### Films with (100) faces and their calculated density of states near the Fermi level and work function

For 15 films with (100) faces, the density of states near the Fermi level and work function given in the table were obtained from r2SCAN+SOC calculations performed with the unnamed plane-wave code. The geometries were taken from earlier relaxations performed with PBEsol.

| crystal | crystal structure | film | DOS within 0.2 eV of the Fermi level (states/eV per atom) | work function (eV) |
|---|---|---|---|---|
| TiZnTe4(100) | P2/m | 17.7 Å | 0.45 | 5.159 |
| Pt4SiGe(100) | C2/m | 10.0 Å | 0.27 | 4.942 |
| HfTiB2(100) | Pmn2_1 | 9.4 Å | 0.53 | 3.698 |
| ZrHfCu(100) | I4mm | 4.7 Å | 1.27 | 3.551 |
| TaMo2(100) | Fmmm | 9.5 Å | 0.94 | 3.904 |
| ZrHfSi2(100) | P2_1/c | 12.2 Å | 0.44 | 4.349 |
| YRu2P2(100) | I4/mmm | 4.0 Å | 0.67 | 4.317 |
| W3Si5Ge(100) | Fmm2 | 9.1 Å | 0.46 | 4.337 |
| LaSi2(100) | I4_1/amd | 10.7 Å | 0.49 | 3.472 |
| ZrTaCu(100) | I4mm | 4.3 Å | 1.21 | 3.859 |
| SrRu2As2(100) | I4/mmm | 6.2 Å | 0.51 | 3.922 |
| TlCu2Se2(100) | I4/mmm | 3.8 Å | 0.26 | 5.030 |
| InSb(100) | I-4m2 | 5.8 Å | 0.36 | 4.471 |
| W3Si4Ge2(100) | C2/m | 6.0 Å | 0.36 | 4.981 |
| TiW(100) | Cmmm | 7.8 Å | 1.18 | 3.799 |

The work function is largest for TiZnTe4(100) (5.159 eV) and smallest for LaSi2(100) (3.472 eV). Across the table, the density of states near the Fermi level generally runs opposite to the work function: where the work function is larger, the density of states near the Fermi level is usually lower. This trend does not hold for every pair, however. Of TaMo2(100) and LaSi2(100), TaMo2(100) has the larger work function (3.904 eV against 3.472 eV), yet its density of states near the Fermi level (0.94 states/eV per atom) is higher than that of LaSi2(100) (0.49 states/eV per atom).